Gathered in the table are 9 crystals of space group Pm that contain germanium, together with their lattice parameter b, density, density of states near the Fermi level and volume per atom as calculated with GPAW using LDA.

```
crystal       b (Å)  density (g/cm³)  DOS within 0.2 eV of the Fermi level (states/eV per atom)  volume per atom (Å³)
Si3Ge4C      3.6906            4.409                                                       0.15                 18.21
PdPt3Si3Ge   3.5798           11.848                                                       0.23                 14.87
PdIr3Si3Ge   3.4105           12.196                                                       0.24                 14.30
Ni2Pd2Si3Ge  3.3908            7.610                                                       0.25                 13.29
PdPt3Si2Ge2  3.5974           12.215                                                       0.25                 15.18
Pd2Pt2Si3Ge  3.5592           10.675                                                       0.25                 14.78
ZrTiSiGe     3.7133            6.177                                                       0.27                 16.12
Ni4SiGe3     3.3764            8.019                                                       0.28                 12.44
Ni3PdSiGe3   3.4100            8.341                                                       0.31                 13.15
```

The highest density in the set belongs to PdPt3Si2Ge2 (12.215 g/cm³), and the lowest to Si3Ge4C (4.409 g/cm³). The densities do not follow the volumes per atom in any recognisable way across these crystals.

A crystal's density equals its mean atomic mass divided by its volume per atom. When the mass is expressed in u and the volume in Å³, the result is multiplied by 1.6605 to give g/cm³. A mean density of 10.481 g/cm³ is found for the 6 crystals that contain palladium, whereas the others reach an average of 6.202 g/cm³.